Below are 10 crystals that contain hafnium with their bulk modulus and shear modulus. All values were calculated with MACE-MPA-0 using MACE.

\begin{tabular}{lrrr}
\hline
crystal & structure & bulk modulus (GPa) & shear modulus (GPa) \\
\hline
HfW3Se8 & P1 & 74.6 & 38 \\
HfTi2CrN4 & Pmmm & 208.4 & 102 \\
Zr3HfV2N6 & P-3m1 & 226.2 & 108 \\
Hf3Nb2MoN6 & P-3m1 & 263.4 & 95 \\
Lu3YZr4Hf8 & P-6m2 & 78.0 & 40 \\
CaHfRu4Ge4 & C2/m & 123.1 & 39 \\
Hf2V2WC5 & R-3m & 317.4 & 177 \\
HfCd4SnO8 & P2/m & 131.9 & 43 \\
HfPtSi & half-Heusler & 187.6 & 63 \\
ZrHfIrP & Pm & 162.9 & 68 \\
\hline
\end{tabular}

As a rule, a higher shear modulus goes with a higher bulk modulus, though not in every case. Compare HfTi2CrN4 with Hf3Nb2MoN6: shear modulus 102 GPa against 95 GPa, bulk modulus 208.4 GPa against 263.4 GPa. The shear modulus of HfTi2CrN4 is higher, yet its bulk modulus is lower.